Using MACE 0.3.16 with MACE-MPA-0, we computed the surface energy and mean nearest-neighbour distance of 12 films with (001) faces. The table gives the values.

| crystal | crystal structure | film | surface energy (J/m²) | mean nearest-neighbour distance (Å) |
|---|---|---|---|---|
| Rh(001) | fcc | 9.6 Å | 2.38 | 2.68 |
| RuO2(001) | rutile | 9.4 Å | 1.67 | 1.93 |
| Ti2Pd3(001) | Cmcm | 4.6 Å | 1.42 | 2.57 |
| HfCo4Ge6(001) | I-42m | 4.3 Å | 1.41 | 2.39 |
| FePdSi2(001) | P2_1 | 4.7 Å | 1.24 | 2.38 |
| Al(001) | fcc | 8.0 Å | 0.99 | 2.86 |
| PdSi(001) | P2_13 | 9.8 Å | 0.74 | 2.48 |
| LaSb(001) | rock salt | 16.4 Å | 0.47 | 3.23 |
| RhTe2(001) | Pa-3 | 6.4 Å | 0.45 | 2.64 |
| HfTiO4(001) | C2/m | 12.9 Å | 0.41 | 1.91 |
| MgS(001) | rock salt | 10.4 Å | 0.38 | 2.56 |
| CaBr2(001) | rutile | 6.6 Å | 0.36 | 2.81 |

At the top of the range for surface energy was Rh(001) with 2.38 J/m². At the bottom was CaBr2(001) with 0.36 J/m². The surface energy did not follow the mean nearest-neighbour distance in any clear way here. Ti2Pd3(001) and MgS(001) had nearly the same mean nearest-neighbour distance (2.57 Å and 2.56 Å) but clearly different surface energies (1.42 J/m² and 0.38 J/m²).